## Data memo: maximum zone-centre phonon frequency without LO shift, minimum optical phonon frequency and formation energy of crystals of four elements

Below are calculated values of maximum zone-centre phonon frequency without LO shift, minimum optical phonon frequency and formation energy for 7 crystals of four elements. All calculations used rev-vdW-DF2 in CP2K 2026.2.

```
crystal      structure  max. phonon at Γ, no LO shift (cm⁻¹)  min. optical phonon at Γ (cm⁻¹)  formation energy (eV/atom)
Ag2PbBiI          P3m1                                 123.1                               20                      -0.054
TaCuAg2Te4       P-42m                                 213.8                              -38                      -0.230
ScGeBiTe4          R3m                                 218.1                               32                      -0.559
Ga3AuAs2Se2      P-4m2                                 274.5                             -105                      -0.269
ZrSnSe2S2         P2/m                                 297.0                               34                      -0.886
TiTaSiGe          Pmmm                                 360.2                               29                      -0.307
LaYAl4Rh6       P6/mmm                                 423.6                               19                      -0.871
```

Crystals with a higher formation energy mostly have a lower maximum zone-centre phonon frequency without LO shift. The tendency does not hold for Ga3AuAs2Se2 and ScGeBiTe4. Although Ga3AuAs2Se2 has the higher formation energy, -0.269 eV/atom against -0.559 eV/atom, its maximum zone-centre phonon frequency without LO shift of 274.5 cm⁻¹ is higher than the 218.1 cm⁻¹ of ScGeBiTe4. The formation energy of ZrSnSe2S2, -0.886 eV/atom, is close to that of LaYAl4Rh6, -0.871 eV/atom. Their maximum zone-centre phonon frequencies without LO shift differ clearly: 297.0 cm⁻¹ against 423.6 cm⁻¹. The table reports imaginary phonon frequencies as negative values. Any negative value therefore marks the structure as unstable in the form considered.